### On the mean nearest-neighbour distance, formation energy, minimum direct gap and density of crystals of three elements

The table that follows gives calculated values of mean nearest-neighbour distance, formation energy, minimum direct gap and density for 15 crystals of three elements. All calculations were run in SIESTA with vdW-DF-C09.

```
crystal      structure  mean nearest-neighbour distance (Å)  formation energy (eV/atom)  minimum direct gap (eV)  density (g/cm³)
LaYO3           P2_1/m                               2.2820                       -3.75                      4.1              6.2
CaSnF6           Fm-3m                               2.0244                       -3.18                      5.2              3.0
MgTiO3            P4mm                               1.8913                       -3.02                      3.2              3.3
ZrNF      half-Heusler                               2.2403                       -2.70                      3.7              6.0
WMoO4            P-6m2                               2.0373                       -2.19                      1.3              8.4
Mg2SO           P4/mmm                               2.3927                       -1.98                      3.1              2.9
Hf2CN4           P-3m1                               1.7263                       -1.43                      2.7              8.3
SnPbO2          P4/nmm                               2.2925                       -1.29                      1.6              7.8
MgGeN2            R-3m                               2.1026                       -0.74                      2.5              5.3
LiH2N              I-4                               1.3107                       -0.67                      3.4              1.2
LiH2N          P-42_1m                               1.3203                       -0.66                      3.8              1.3
Zn3TeSe2         I-4m2                               2.5114                       -0.47                      1.0              5.3
Li2SiTe3          Imm2                               2.5892                       -0.47                      0.2              4.0
SiGe5N8             Pm                               1.8225                       -0.44                      2.2              4.9
MoTeSe              Pm                               2.6150                       -0.41                      0.8              7.3
```

The table shows a general tendency for the minimum direct gap to decrease with increasing formation energy, even if individual crystals depart from it. The tendency is not without exceptions. Thus LiH2N (P-42_1m) has a higher formation energy than WMoO4 (-0.66 eV/atom against -2.19 eV/atom), yet its minimum direct gap is larger: 3.8 eV compared with 1.3 eV.